The values in the table are computed ones: the defect formation energy, outward shift of the neighbours and maximum shift of a host atom of 9 point defects in crystals that contain phosphorus, from r2SCAN runs in the unnamed plane-wave code.

| crystal | crystal structure | defect | defect formation energy (eV) | mean outward shift of neighbours (Å) | max. shift of a host atom (Å) |
|---|---|---|---|---|---|
| Ca3As2P | P-62m | As-on-P antisite, cell of 36 atoms | 0.03 | 0.1 | 0.06 |
| In7As5P2 | R3m | As vacancy (site 2 of 5), cell of 41 atoms | 2.94 | -0.3 | 0.34 |
| SrCaCu2P2 | P-3m1 | Ca-on-Cu antisite, cell of 24 atoms | 1.74 | 0.1 | 0.31 |
| ZrVP | Pnma | V-on-P antisite, cell of 24 atoms | 4.91 | 0.0 | 0.09 |
| TaNbP2 | Cm | P vacancy (site 4 of 6), cell of 35 atoms | 4.44 | 0.0 | 0.05 |
| Sr2Au2AsP | P-6m2 | P-on-As antisite, cell of 24 atoms | -0.02 | -0.1 | 0.10 |
| Ga3AsP2 | P3m1 | As-on-P antisite (site 1 of 2), cell of 24 atoms | 0.15 | 0.1 | 0.07 |
| TaNb7As2P6 | Cm | Nb vacancy (site 2 of 7), cell of 31 atoms | 4.44 | 0.0 | 0.08 |
| Al2In2P3N | P3m1 | N vacancy, cell of 31 atoms | 0.92 | 0.0 | 0.48 |

Sorted from the highest defect formation energy to the lowest defect formation energy, the list starts with the V-on-P antisite in ZrVP at 4.91 eV and ends with the P-on-As antisite in Sr2Au2AsP at -0.02 eV. We looked for a trend between the defect formation energy and the outward shift of the neighbours here and found none worth stating. Each defect is neutral, and its energy is counted for atoms exchanged with the pure elements.